For 12 crystals of space group P-3m1, the density and volume per atom were calculated with PBE using VASP. The results are collected in the following table.

| crystal | density (g/cm³) | volume per atom (Å³) |
|---|---|---|
| Li3Se2 | 3.22 | 18.45 |
| Nd2ScCl2 | 4.50 | 29.83 |
| Be2CdSe3 | 4.75 | 21.40 |
| Ti2BN3 | 4.95 | 8.31 |
| PtSeS4 | 4.96 | 22.45 |
| TiAl3Ni2 | 4.97 | 13.71 |
| Ga2C3 | 5.09 | 11.44 |
| SiGe3Sn2 | 6.17 | 21.70 |
| Pb3TeSe2 | 7.93 | 31.65 |
| SmTa3Cl2 | 9.52 | 22.22 |
| ZrTa2C2 | 11.54 | 13.73 |
| TaHg | 15.73 | 20.14 |

Of all crystals listed, Pb3TeSe2 shows the largest volume per atom (31.65 Å³). At the other end of the range stands Ti2BN3, with 8.31 Å³. For the crystals considered here, the volume per atom and the density vary largely independently of each other. In g/cm³, the density is 1.6605 times the mean atomic mass in u divided by the volume per atom in Å³. A similar volume per atom does not imply a similar density. For TiAl3Ni2 and ZrTa2C2, the volume per atom is 13.71 Å³ and 13.73 Å³, respectively, while the density is 4.97 g/cm³ and 11.54 g/cm³.